Density of states near the Fermi level, mean nearest-neighbour distance and surface energy across films with (010) faces

Computed with LDA (GPAW): density of states near the Fermi level, mean nearest-neighbour distance and surface energy for 8 films with (010) faces.

| crystal | crystal structure | film | DOS within 0.2 eV of the Fermi level (states/eV per atom) | mean nearest-neighbour distance (Å) | surface energy (J/m²) |
|---|---|---|---|---|---|
| TiSi(010) | Pnma | 5.4 Å | 0.618 | 2.417 | 2.3 |
| TiTaAl4(010) | Amm2 | 5.8 Å | 0.613 | 2.712 | 2.0 |
| TiSiGe(010) | C2/c | 8.3 Å | 0.549 | 2.518 | 1.8 |
| HfTiGe2(010) | Amm2 | 3.8 Å | 1.141 | 2.645 | 2.0 |
| CaSn(010) | Cmcm | 22.6 Å | 0.460 | 3.032 | 0.5 |
| AuSe(010) | C2/m | 7.5 Å | 0.313 | 2.495 | 0.9 |
| TiVSi4(010) | Amm2 | 3.4 Å | 1.168 | 2.422 | 2.4 |
| ScCoSi(010) | Pnma | 5.9 Å | 0.921 | 2.359 | 2.4 |

Split the table: the 4 crystals that contain silicon average 2.2 J/m² in surface energy, the others 1.4 J/m². The surface energy and the density of states near the Fermi level tend to move together: higher surface energy, higher density of states near the Fermi level. TiSi(010) and HfTiGe2(010) go against this: TiSi(010) has the higher surface energy (2.3 J/m² vs 2.0 J/m²), yet its density of states near the Fermi level is lower (0.618 states/eV per atom vs 1.141 states/eV per atom).